The calculations used PBE as implemented in GPAW. They were carried out for 8 crystals that contain aluminium. The table gives the resulting effective hole mass and band gap. Each crystal structure was first relaxed with PBEsol. The present values were calculated afterwards.

| crystal | structure | hole mass (mₑ) | band gap (eV) |
|---|---|---|---|
| LiAlO2 | R-3m | 1.758 | 6.5 |
| LiAlPF | P6_3mc | 0.287 | 1.7 |
| Al4GaAs4P | I-4 | 0.238 | 1.5 |
| AlGa5As3P3 | Pm | 0.177 | 1.3 |
| AlGaAsP | Pm | 0.224 | 1.2 |
| Al3InSbAs3 | Ima2 | 0.204 | 0.6 |
| Al3GaSb2As2 | Pmm2 | 0.151 | 0.6 |
| Al3Sb2As | P3m1 | 0.188 | 0.4 |

Sorted by band gap, the table starts with Al3Sb2As at 0.4 eV. It ends with LiAlO2 at 6.5 eV. In most pairs of crystals, the one with the larger effective hole mass also has the larger band gap. Compare Al3InSbAs3 with AlGa5As3P3. Al3InSbAs3 has the larger effective hole mass of the two, 0.204 mₑ against 0.177 mₑ. Its band gap is still smaller, 0.6 eV against 1.3 eV. This pair is an exception. The mean band gap is 0.5 eV for the 3 crystals that contain antimony. For the rest it is 2.4 eV.